Using VASP 6.6.1 with LAK, we computed the minimum direct gap and effective hole mass of 13 crystals of three elements. The table summarizes the results. Before these calculations, the crystal structures were relaxed with r2SCAN+rVV10.

| crystal | structure | minimum direct gap (eV) | hole mass (mₑ) |
|---|---|---|---|
| GeSeS | P6_3mc | 0.94 | 0.589 |
| PbHCl2 | P2_1/c | 1.64 | 1.221 |
| WMoTe4 | P-6m2 | 1.02 | 0.523 |
| SnHCl2 | P2_1/c | 3.93 | 2.154 |
| PbBi2Te4 | R-3m | 0.97 | 0.183 |
| AlB2N3 | Fmm2 | 4.39 | 1.127 |
| HfPdS4 | P2/m | 0.93 | 0.651 |
| ScB2N3 | Fmm2 | 2.78 | 1.185 |
| GeSb2S4 | R3m | 0.42 | 0.613 |
| GaB2N3 | Fmm2 | 4.29 | 1.122 |
| AlGa2N3 | Fmm2 | 2.59 | 1.012 |
| InB2N3 | Fmm2 | 3.65 | 1.092 |
| GeSb2Se4 | R3m | 0.31 | 0.748 |

Of all entries, AlB2N3 has the largest minimum direct gap, at 4.39 eV, and GeSb2Se4 the smallest, at 0.31 eV. On the whole, entries whose minimum direct gap is larger also show a larger effective hole mass.

Compare WMoTe4 and GeSb2Se4: WMoTe4 has the larger minimum direct gap, 1.02 eV against 0.31 eV, yet its effective hole mass of 0.523 mₑ is smaller than the 0.748 mₑ found for GeSb2Se4. The series AlB2N3 4.39 eV, GaB2N3 4.29 eV, InB2N3 3.65 eV shows the minimum direct gap going down at each step down the group.